Each of the 14 crystals that contain hafnium in the table has its Young's modulus and bulk modulus from a calculation with PET-OMat-S, run in UPET.

| crystal | Young's modulus (GPa) | bulk modulus (GPa) |
|---|---|---|
| HfTi4C2N3 (R3m) | 403.21 | 253.3 |
| Hf4Nb2C3N3 (Pm) | 377.49 | 251.2 |
| HfNb2CN2 (Imm2) | 348.11 | 270.1 |
| HfTiNbN3 (P-3m1) | 339.85 | 269.0 |
| Hf5TiCr2N8 (I4/mmm) | 338.70 | 248.2 |
| HfNb2VN4 (P2/m) | 314.63 | 268.9 |
| HfNb2CN2 (Immm) | 304.12 | 263.5 |
| Hf4Al2CN (P-3m1) | 231.89 | 141.6 |
| ZrHfCo4 (F-43m) | 186.91 | 164.7 |
| Hf2Ti2VSi3 (Pm) | 166.42 | 139.4 |
| Hf2NiRu (P4/mmm) | 155.87 | 166.8 |
| ZrHf2NiSi4 (Pm) | 139.84 | 126.6 |
| ZrHf2N4 (Pm) | 114.54 | 127.5 |
| Hf3GeO8 (C2) | 44.57 | 81.8 |

Crystals with a higher bulk modulus mostly have a higher Young's modulus as well. HfTiNbN3 and HfTi4C2N3 go against the tendency. With 269.0 GPa against 253.3 GPa, the bulk modulus of HfTiNbN3 is higher, while its Young's modulus, 339.85 GPa, is lower than that of HfTi4C2N3, 403.21 GPa. Of all entries, HfNb2CN2 (Imm2) shows the highest bulk modulus and Hf3GeO8 the lowest bulk modulus. Among the 5 crystals that contain niobium, the mean bulk modulus is 264.5 GPa. The other crystals give a mean of 161.1 GPa.

These results say nothing about whether each crystal can be made, and some of the crystals exist only on paper.